Computed with PBEsol (unnamed code): bulk modulus, elastic constant C11, Young's modulus and density of states near the Fermi level for 13 crystals of three elements.

```
crystal	bulk modulus (GPa)	C11 (GPa)	Young's modulus (GPa)	DOS within 0.2 eV of the Fermi level (states/eV per atom)
Pb4Bi2O (I4/mmm)	51.80	91.77	37.3	0.244
LiPd2Sn (Heusler)	125.43	130.86	68.6	0.396
Si2Ge3C (P3m1)	89.32	134.17	119.8	0.151
TiAlCu2 (P4/mmm)	137.63	183.53	170.6	0.629
Ti4Al5Ag (P4/mmm)	119.05	207.44	156.4	0.744
TiPdSi (P-62m)	181.67	294.90	228.2	0.558
TiAlN2 (P-4m2)	199.82	342.66	220.2	0.551
Al5Co4Pt (P4/mmm)	196.20	349.97	279.0	0.350
TiAlO3 (R3c)	218.65	371.75	236.5	0.496
V2AlFe3 (P4/mmm)	229.31	374.95	291.6	0.837
Ta6RhIr (Pm-3)	252.18	504.90	320.2	0.458
LuTaN2 (P6_3/mmc)	278.02	528.59	474.6	0.024
VWN2 (P-3m1)	380.78	631.21	606.8	0.481
```

The bulk modulus ranges from 51.80 GPa for Pb4Bi2O to 380.78 GPa for VWN2. A higher bulk modulus usually goes with a higher elastic constant C11. LiPd2Sn and Si2Ge3C go against this: LiPd2Sn has the higher bulk modulus (125.43 GPa vs 89.32 GPa), yet its elastic constant C11 is lower (130.86 GPa vs 134.17 GPa). For the 3 entries that contain nitrogen, the bulk modulus averages 286.21 GPa. The remaining ones average 160.12 GPa.